Table of band gap, electron affinity and ionisation energy for films with (100) faces that contain oxygen

The band gap, electron affinity and ionisation energy given here for 11 films with (100) faces that contain oxygen are results of PBE calculations carried out with GPAW. Relaxation of the crystal structures had been carried out with PBEsol in advance.

```
crystal         crystal structure                     film  band gap (eV)  electron affinity (eV)  ionisation energy (eV)
ScAlGa2O6(100)                  –  12 Å, Sc at the surface           3.57                    2.96                    6.53
HfO2(100)                       –    8 Å, O at the surface           4.10                    3.03                    7.13
AlGaO3(100)                  C2/m                   17.5 Å           3.26                    3.56                    6.82
Ta2O5(100)                   Pmmn                    3.8 Å           2.79                    3.87                    6.67
HfTiO4(100)                    C2                    4.8 Å           3.91                    4.04                    7.95
ZrTiO4(100)                 I-4m2                    9.7 Å           2.31                    4.14                    6.45
ZnO(100)                 P4_2/mnm                    8.3 Å           1.15                    4.43                    5.58
GeO2(100)                P4_12_12                    5.0 Å           3.62                    4.77                    8.39
MgHfTiO5(100)                C2/m                   10.0 Å           2.57                    4.79                    7.37
SnSiO4(100)               P-42_1m                    6.7 Å           1.84                    5.62                    7.46
PbO2(100)                    Pbcn                    5.1 Å           0.52                    6.72                    7.24
```

An electron affinity of 6.72 eV is calculated for PbO2(100), the largest value in the table. The smallest, 2.96 eV, belongs to ScAlGa2O6(100). A tendency is seen for the band gap to be smaller in crystals whose electron affinity is larger. GeO2(100) does not follow this tendency. Compared with Ta2O5(100), it has the larger electron affinity (4.77 eV against 3.87 eV), but the larger band gap (3.62 eV against 2.79 eV).